The table lists the net spin moments per atom of 8 crystals that contain rhodium, which we calculate with PBE in FLEUR MaX-R8.1. We take the mean atomic mass directly from the formula, not from the calculations.

| crystal | net moment per atom (μB) | mean atomic mass (u) |
|---|---|---|
| CrRh3 (Cu3Au type) | 0.307 | 90.18 |
| Co2RhW (P4/mmm) | 0.143 | 101.15 |
| NiCuRh (I4mm) | 0.386 | 75.05 |
| ScFeRh (Imma) | 0.691 | 67.90 |
| CoRh (P-3m1) | 0.000 | 80.92 |
| Fe2CoNiPt3Rh (Pmm2) | 1.274 | 114.68 |
| CoRh (WC type) | 1.231 | 80.92 |
| CoRh (P3m1) | 0.932 | 80.92 |

The mean atomic mass does not follow the net spin moment per atom in any clear way across these crystals. The net spin moment per atom is largest for Fe2CoNiPt3Rh, at 1.274 μB, and smallest for CoRh (P-3m1), at 0.000 μB.